Table of minimum direct gap and electron affinity for films with (100) faces that contain oxygen

The minimum direct gap and electron affinity of 10 films with (100) faces that contain oxygen follow. They were calculated with VASP 6.6.1, using LDA. The crystal structures were relaxed beforehand with a different method, PBEsol.

```
crystal       crystal structure                    film  minimum direct gap (eV)  electron affinity (eV)
AlNO4(100)                 P2_1                   3.9 Å                      5.1                   3.187
SnO2(100)                rutile                   4.8 Å                      1.9                   6.550
Li2SnO3(100)             Cmc2_1                  15.1 Å                      2.2                   4.345
Al2O3(100)                 C2/m                  11.5 Å                      4.5                   2.891
TiO2(100)              P4_2/mnm                  11.5 Å                      2.0                   5.912
GeO2(100)                rutile                   4.4 Å                      2.7                   6.426
NbAlO4(100)                P2_1                  14.6 Å                      2.5                   5.336
GeSnO4(100)                   –  10 Å, O at the surface                      0.6                   7.449
SiO2(100)              P4_12_12                   5.0 Å                      5.6                   3.349
SiGeO4(100)             P-42_1m                   8.6 Å                      2.9                   5.898
```

SiO2(100) has the largest minimum direct gap in the table, 5.6 eV. GeSnO4(100) has the smallest minimum direct gap, 0.6 eV. The electron affinity and the minimum direct gap tend to move in opposite directions. A larger electron affinity usually comes with a smaller minimum direct gap.

Compare GeO2(100) and Li2SnO3(100). The electron affinity of GeO2(100) is larger: 6.426 eV against 4.345 eV. But its minimum direct gap is larger: 2.7 eV against 2.2 eV. The mean minimum direct gap is 1.6 eV for the 3 crystals that contain tin, and 3.6 eV for the rest.